Crystals that contain titanium: band gaps

The table below lists band gaps for 11 crystals that contain titanium, calculated with revPBE in Quantum ESPRESSO. Before these calculations, all structures were relaxed with PBEsol. Unlike the other columns, the mean atomic mass is taken from the formula rather than calculated.

| crystal | structure | mean atomic mass (u) | band gap (eV) |
|---|---|---|---|
| TiSi2O6 | C2 | 22.23 | 4.32 |
| Sr3TiMoO8 | R3m | 41.13 | 2.77 |
| ZrHfTi2O8 | C222 | 41.12 | 2.32 |
| ZrTiO4 | I-4m2 | 33.85 | 2.31 |
| HfTi3O8 | Cmmm | 37.51 | 2.08 |
| Ba3ZrTi2O9 | P4/mmm | 49.53 | 1.87 |
| SrTi2PbO6 | P4mm | 48.65 | 1.64 |
| MgTi2NiO6 | R3 | 27.47 | 1.30 |
| TiRu2BiO6 | R3 | 55.50 | 0.00 |
| Hf3Ti2N5 | R-3m | 70.12 | 0.00 |
| Hf2TiNbO8 | Pmmm | 52.15 | 0.00 |

Broadly, a larger band gap comes with a lower mean atomic mass in this table, although the pattern is not strict. The tendency does not hold for Sr3TiMoO8 and MgTi2NiO6. Although Sr3TiMoO8 has the larger band gap, 2.77 eV compared with 1.30 eV, its mean atomic mass of 41.13 u is higher than the 27.47 u of MgTi2NiO6. The band gaps here are from revPBE, which usually places them below the measured values.